Formation energy and volume per atom of crystals of space group P4/mmm that contain sodium

What follows are the calculated formation energy and volume per atom of 16 crystals of space group P4/mmm that contain sodium. The method was PBEsol, and the program was GPAW.

\begin{tabular}{lrr}
\hline
crystal & formation energy (eV/atom) & volume per atom (Å³) \\
\hline
CsNa3 & 0.0384 & 50.769 \\
NaAgICl & -0.9971 & 25.704 \\
NaLiICl & -1.5755 & 24.709 \\
Na4In2SbAs & -0.1784 & 24.070 \\
Na2BrCl & -1.7609 & 24.013 \\
Na2BrF & -1.9888 & 20.583 \\
Cs2NaBiF6 & -2.5945 & 19.904 \\
NaAs & -0.2267 & 19.764 \\
Rb2NaBiF6 & -2.5704 & 19.196 \\
K2NaBiF6 & -2.5561 & 18.714 \\
NaZr2BiO6 & -2.5500 & 13.659 \\
NaLaNb2O6 & -2.7977 & 12.692 \\
KNaTa2O6 & -2.6910 & 12.522 \\
NaLaTi2O6 & -3.1119 & 11.596 \\
NaLiH2 & -0.2672 & 11.075 \\
NaScTi2O6 & -2.8471 & 10.976 \\
\hline
\end{tabular}

The formation energy and the volume per atom mostly move together. A higher formation energy usually comes with a larger volume per atom. NaLiH2 and Cs2NaBiF6 go against this tendency. NaLiH2 has the higher formation energy, -0.2672 eV/atom against -2.5945 eV/atom. Yet its volume per atom is smaller, 11.075 Å³ against 19.904 Å³. In K2NaBiF6 -2.5561 eV/atom, Rb2NaBiF6 -2.5704 eV/atom, Cs2NaBiF6 -2.5945 eV/atom, a single element moves down its group. The formation energy drops steadily along the way.